I ran PBE0@PBE calculations in GPAW 26.7.0 for 13 films with (10-10) faces, and the table gives the resulting electron affinity, band gap and ionisation energy. The crystal structures had been relaxed with PBEsol before these calculations.

| crystal | crystal structure | film | electron affinity (eV) | band gap (eV) | ionisation energy (eV) |
|---|---|---|---|---|---|
| Sr2MgH6(10-10) | P-3m1 | 14.1 Å | 0.7 | 3.1 | 3.833 |
| SiC(10-10) | P6_3mc | 5.3 Å, H-capped | 1.2 | 4.9 | 6.105 |
| BaCl2(10-10) | P-62m | 6.9 Å | 1.5 | 7.5 | 8.937 |
| AlN(10-10) | wurtzite | 13.5 Å | 2.3 | 4.7 | 6.995 |
| Rb2LiRhCl6(10-10) | P-3m1 | 11.9 Å | 2.6 | 4.2 | 6.797 |
| ZnS(10-10) | wurtzite | 13.1 Å | 2.9 | 4.2 | 7.177 |
| GaP(10-10) | wurtzite | 6.6 Å | 3.2 | 2.9 | 6.080 |
| Zn2SeS(10-10) | P6_3mc | 13.4 Å | 3.2 | 3.4 | 6.615 |
| AlP(10-10) | wurtzite | 16.7 Å | 3.3 | 3.2 | 6.513 |
| GaN(10-10) | – | 8 Å, Ga at the surface | 3.4 | 3.6 | 6.910 |
| CdS(10-10) | wurtzite | 10.7 Å | 3.8 | 3.1 | 6.936 |
| CdSe(10-10) | – | 15 Å, Se at the surface | 4.1 | 2.5 | 6.600 |
| Mg6Te5Se(10-10) | P-3m1 | 10.7 Å | 4.1 | 1.5 | 5.675 |

The 3 crystals that contain selenium had a mean electron affinity of 3.8 eV, against 2.5 eV for the rest. Crystals with a larger band gap mostly had a smaller electron affinity. One exception was ZnS(10-10): its band gap was larger than that of Sr2MgH6(10-10) (4.2 eV against 3.1 eV), yet its electron affinity was larger (2.9 eV against 0.7 eV).